This table brings together 7 crystals that contain nitrogen and their volumes per atom. The numbers come from PBE calculations run in VASP 6.6.1. We did not calculate the mean atomic mass. It is simply worked out from the chemical formula.

| crystal | volume per atom (Å³) | mean atomic mass (u) |
|---|---|---|
| LiGeN (P6_3mc) | 12.3 | 31.19 |
| Mg4Ge3N (P-3m1) | 17.7 | 41.14 |
| Ru3N (Cu3Au type) | 12.7 | 79.30 |
| GdN (I4mm) | 15.5 | 85.63 |
| TaW2N4 (P-3m1) | 13.1 | 86.38 |
| Ga4As3N (P4/mmm) | 18.3 | 64.71 |
| Al2OsN3 (R-3m) | 11.3 | 47.70 |

We looked for a connection between the volume per atom and the mean atomic mass in these data, but there is no clear one. No crystal here goes above the volume per atom of Ga4As3N, which is 18.3 Å³, or below that of Al2OsN3, which is 11.3 Å³.